Maximum zone-centre phonon frequency without LO shift, volume per atom, formation energy and minimum optical phonon frequency in crystals that contain iron, calculated values

SevenNet-0 calculations in SevenNet 0.13.0 supply the maximum zone-centre phonon frequency without LO shift, volume per atom, formation energy and minimum optical phonon frequency for the 13 crystals that contain iron of this table.

| crystal | max. phonon at Γ, no LO shift (cm⁻¹) | volume per atom (Å³) | formation energy (eV/atom) | min. optical phonon at Γ (cm⁻¹) |
|---|---|---|---|---|
| BaMgFeH6 (F-43m) | 1719.26 | 10.789 | -0.334 | -587.32 |
| FeNiB (Ima2) | 543.61 | 8.849 | -0.293 | -259.02 |
| LaFeS3 (cubic perovskite) | 323.57 | 18.420 | -1.161 | -73.37 |
| Fe3NiPdPt (Amm2) | 263.06 | 13.099 | -0.047 | -63.72 |
| InFe2Co4Pb (R-3m) | 207.02 | 13.598 | 0.180 | 48.14 |
| Al2FeCo (Pmc2_1) | 398.18 | 12.066 | -0.432 | 75.43 |
| MnGaFeAs (P2_1) | 277.52 | 13.317 | -0.142 | 82.81 |
| FeAsI (Pmn2_1) | 276.52 | 19.404 | -0.054 | 86.04 |
| MnCr4FeS8 (F-43m) | 332.56 | 17.899 | -0.654 | 91.99 |
| Fe3Ni2Pt (Cmmm) | 234.18 | 11.984 | -0.076 | 96.38 |
| Fe2PtRu (P4/mmm) | 270.76 | 13.706 | -0.010 | 97.34 |
| MgFeGe (P-62m) | 258.46 | 15.046 | -0.218 | 100.90 |
| Fe2Ni (antifluorite) | 241.56 | 13.309 | 0.484 | 185.11 |

In most cases, a crystal with a higher formation energy has a lower maximum zone-centre phonon frequency without LO shift. Compared with LaFeS3, BaMgFeH6 has the higher formation energy (-0.334 eV/atom against -1.161 eV/atom) and still the higher maximum zone-centre phonon frequency without LO shift (1719.26 cm⁻¹ against 323.57 cm⁻¹). A negative phonon frequency in this table represents an imaginary mode. The structure with such a mode is not stable in its present form.